We report the minimum direct gap and effective hole mass of 6 single layers that contain oxygen, calculated at the PBEsol level with SIESTA.

| crystal | minimum direct gap (eV) | hole mass (mₑ) |
|---|---|---|
| Ta2BiAsS4O4 | 2.23 | 0.34 |
| Al2GaIn3O6 | 0.92 | 0.98 |
| ScTa2BiS4O4 | 1.81 | 0.49 |
| Ta2BiPS4O4 | 2.45 | 2.58 |
| YTa2BiS4O4 | 1.70 | 0.40 |
| Ta2BiSbS4O4 | 2.16 | 0.34 |

The minimum direct gap ranges from 0.92 eV for Al2GaIn3O6 to 2.45 eV for Ta2BiPS4O4. Across these crystals, the effective hole mass gives little guide to the minimum direct gap.